Density of states near the Fermi level and work function in a set of films that contain aluminium

The table below lists density of states near the Fermi level and work function for 12 films that contain aluminium, all calculated with rev-vdW-DF2 in VASP 6.6.1. All calculations start from structures already relaxed with PBEsol.

\begin{tabular}{lrrrr}
\hline
crystal & crystal structure & film & DOS within 0.2 eV of the Fermi level (states/eV per atom) & work function (eV) \\
\hline
Al2Cu(110) & antifluorite & 8.1 Å & 0.482 & 4.69 \\
Al2CoCu(110) & P4/mmm & 8.0 Å & 0.539 & 4.88 \\
Al3Ir5W2(110) & – & 11 Å, W at the surface & 0.664 & 5.20 \\
Al3CoNi2(10-10) & P-3m1 & 17.5 Å & 0.637 & 4.62 \\
AlCo(10-10) & R-3m & 6.2 Å & 1.006 & 4.48 \\
Al12Mo(001) & Im-3 & 11.3 Å & 0.452 & 4.20 \\
AlIr(110) & – & 11 Å, Al at the surface & 0.327 & 5.27 \\
Li3Al2(0001) & R-3m & 14.0 Å & 0.438 & 4.32 \\
Al4Ni3(110) & C2/m & 3.6 Å & 0.634 & 4.48 \\
Al3CoRu2(100) & Cmmm & 8.3 Å & 0.912 & 4.94 \\
Al3Ga2Ir5(110) & – & 11 Å, Ga at the surface & 0.323 & 5.21 \\
Al3Pt2Ir5(110) & – & 11 Å, Pt at the surface & 0.556 & 5.89 \\
\hline
\end{tabular}

For Al12Mo(001) the work function is 4.20 eV, the smallest in the set, whereas Al3Pt2Ir5(110) reaches 5.89 eV, the largest. For these crystals, knowing the density of states near the Fermi level tells you little about the work function. For the 4 entries that contain iridium, the mean work function comes to 5.39 eV. The remaining crystals average 4.58 eV.